Calculations with PBE in CP2K 2026.2 have given us the effective electron mass, effective hole mass and formation energy of 12 crystals of space group P-3m1, which are set out in the table below.

```
crystal,electron mass (mₑ),hole mass (mₑ),formation energy (eV/atom)
Mg2PbSe2S,0.3,0.4,-0.99
ScInN2,0.4,0.4,-0.79
Ba3Ta2CdO9,0.9,1.3,-2.83
HfSiO4,0.8,1.4,-2.90
ScAl2BiO6,0.4,1.2,-2.49
Ba3Nb2CdO9,1.0,1.2,-2.67
Cs2NaPb3I9,0.2,0.1,-1.08
MgPb2F6,0.7,4.4,-2.64
LiSbS2,0.2,0.7,-0.63
Sc2InN3,0.5,0.4,-1.21
AlGa4In3O12,0.2,1.7,-1.77
SrMg2N2,0.2,0.4,-0.66
```

The table suggests that a larger effective electron mass goes, more often than not, with a lower formation energy. This tendency does not hold everywhere. ScInN2 has a larger effective electron mass than AlGa4In3O12 (0.4 mₑ against 0.2 mₑ), yet its formation energy of -0.79 eV/atom is higher than the -1.77 eV/atom of AlGa4In3O12. A further exception appears in the comparison of Ba3Nb2CdO9 with HfSiO4, where the larger effective electron mass belongs to Ba3Nb2CdO9 (1.0 mₑ as opposed to 0.8 mₑ) even though the formation energy of Ba3Nb2CdO9, -2.67 eV/atom, is higher than that of HfSiO4, -2.90 eV/atom.